GPAW calculations with PBEsol provided the net spin moment per atom and mean nearest-neighbour distance of the 12 crystals that contain fluorine in the table. The calculations do not indicate which of these crystals can actually be made, and certain of them have been described only in theory.

```
crystal     structure  net moment per atom (μB)  mean nearest-neighbour distance (Å)
Fe2TeSO8F2         C2                     0.714                                1.742
AlFeF5           Immm                     0.571                                1.829
ScCrF5           Immm                     0.571                                1.955
NaCoF4           Cmmm                     0.667                                1.958
CuSnF6            R-3                     0.125                                1.986
BaNaVF6          P312                     0.222                                2.058
CaCoF4           Cmmm                     0.500                                2.060
KNaNiF4          I4mm                     0.286                                2.105
Cs2CrF6         Fm-3m                     0.222                                2.130
K2IrF6          P-3m1                     0.111                                2.133
K2NaFeF6        Fm-3m                     0.500                                2.169
KFeF3          P4/mmm                     0.000                                2.211
```

The table shows a tendency for the mean nearest-neighbour distance and the net spin moment per atom to vary in opposite directions. K2NaFeF6 departs from this tendency: its mean nearest-neighbour distance is larger than that of CuSnF6 (2.169 Å against 1.986 Å), yet its net spin moment per atom is larger (0.500 μB against 0.125 μB). The mean nearest-neighbour distance ranges from 1.742 Å for Fe2TeSO8F2 to 2.211 Å for KFeF3.